## Computed effective hole mass, minimum direct gap and effective electron mass of crystals of space group C2

For 11 crystals of space group C2 we calculated the effective hole mass, minimum direct gap and effective electron mass with mBJ in VASP, and the results are gathered in the table below. These calculations start from structures that had already been relaxed with r2SCAN. Unlike the other columns, the mean atomic mass comes straight from the formula rather than from the calculations.

```
crystal      mean atomic mass (u)  hole mass (mₑ)  minimum direct gap (eV)  electron mass (mₑ)
Mg3Zn3In4N8                    47             0.5                    0.937                 0.1
Cu5Ag3O4                       59             0.8                    0.758                 1.4
Cu2B2SeS3                      40             0.8                    2.147                 0.5
AlInHgTe2S2                    95             0.5                    1.578                 0.2
Ta2Pb3O8                       85             1.6                    4.183                 0.9
WSnO5                          55             4.3                    3.477                 1.7
Mg3Zn3Al4N8                    27             1.3                    3.282                 0.3
Al2Cu2TeS3                     51             0.8                    1.894                 0.3
ZnGe2SnO7                      40             2.5                    4.198                 0.4
Li4GeCO6                       17             2.7                    6.860                 2.3
Li3Cu5O4                       34             1.4                    1.576                 1.8
```

Looking at the effective electron mass, the values span from 0.1 mₑ for Mg3Zn3In4N8 to 2.3 mₑ for Li4GeCO6. On the whole, the effective hole mass follows the effective electron mass: where the effective electron mass is larger, the effective hole mass tends to be larger too. Cu5Ag3O4 and ZnGe2SnO7 break the pattern: Cu5Ag3O4 has the larger effective electron mass of the two (1.4 mₑ versus 0.4 mₑ), and still its effective hole mass (0.8 mₑ) is smaller than that of ZnGe2SnO7 (2.5 mₑ). Taken as a group, the 6 crystals that contain oxygen have a mean effective electron mass of 1.4 mₑ, the others one of 0.3 mₑ.